Crystals of space group Cm: calculated mean nearest-neighbour distance and Young's modulus

For 14 crystals of space group Cm, the mean nearest-neighbour distance and Young's modulus were determined by calculation. The method was PET-OMat-S and the code was UPET 0.3.1. Values of the mean atomic mass are derived from the formula rather than from the calculations.

```json
[
  {"crystal": "Mg3Al3Cd", "mean nearest-neighbour distance (Å)": 2.9516, "mean atomic mass (u)": 38.04, "Young's modulus (GPa)": 47.52},
  {"crystal": "In6SbAs2P3", "mean nearest-neighbour distance (Å)": 2.6566, "mean atomic mass (u)": 87.79, "Young's modulus (GPa)": 49.81},
  {"crystal": "AlGa6In5Sb9As3", "mean nearest-neighbour distance (Å)": 2.6523, "mean atomic mass (u)": 97.50, "Young's modulus (GPa)": 60.83},
  {"crystal": "AlIn4Sb2As3", "mean nearest-neighbour distance (Å)": 2.6476, "mean atomic mass (u)": 95.45, "Young's modulus (GPa)": 61.66},
  {"crystal": "AlGa3In2Sb4As2", "mean nearest-neighbour distance (Å)": 2.6321, "mean atomic mass (u)": 91.89, "Young's modulus (GPa)": 65.50},
  {"crystal": "CuAu2Sn3", "mean nearest-neighbour distance (Å)": 2.7228, "mean atomic mass (u)": 135.60, "Young's modulus (GPa)": 67.45},
  {"crystal": "SiGe2Pb", "mean nearest-neighbour distance (Å)": 2.5125, "mean atomic mass (u)": 95.14, "Young's modulus (GPa)": 71.62},
  {"crystal": "Si4Ge7Pb3", "mean nearest-neighbour distance (Å)": 2.4939, "mean atomic mass (u)": 88.74, "Young's modulus (GPa)": 73.92},
  {"crystal": "Al2In3As4P", "mean nearest-neighbour distance (Å)": 2.5011, "mean atomic mass (u)": 72.91, "Young's modulus (GPa)": 79.48},
  {"crystal": "AlGa4InP6", "mean nearest-neighbour distance (Å)": 2.3937, "mean atomic mass (u)": 50.54, "Young's modulus (GPa)": 110.77},
  {"crystal": "Li2Pd7Pt7", "mean nearest-neighbour distance (Å)": 2.7527, "mean atomic mass (u)": 132.77, "Young's modulus (GPa)": 156.85},
  {"crystal": "Al2Co4SiGe3", "mean nearest-neighbour distance (Å)": 2.3621, "mean atomic mass (u)": 53.57, "Young's modulus (GPa)": 181.96},
  {"crystal": "HfTaSi8C10", "mean nearest-neighbour distance (Å)": 1.9153, "mean atomic mass (u)": 35.21, "Young's modulus (GPa)": 286.66},
  {"crystal": "ZrTi6C2N5", "mean nearest-neighbour distance (Å)": 2.1118, "mean atomic mass (u)": 33.75, "Young's modulus (GPa)": 406.68}
]
```

On the whole, the data show an inverse tendency, with a lower Young's modulus mostly found alongside a larger mean nearest-neighbour distance. One exception is Li2Pd7Pt7 relative to AlGa3In2Sb4As2. The mean nearest-neighbour distance is 2.7527 Å for Li2Pd7Pt7 and 2.6321 Å for AlGa3In2Sb4As2, but the Young's modulus of Li2Pd7Pt7, 156.85 GPa, is higher than the 65.50 GPa of AlGa3In2Sb4As2.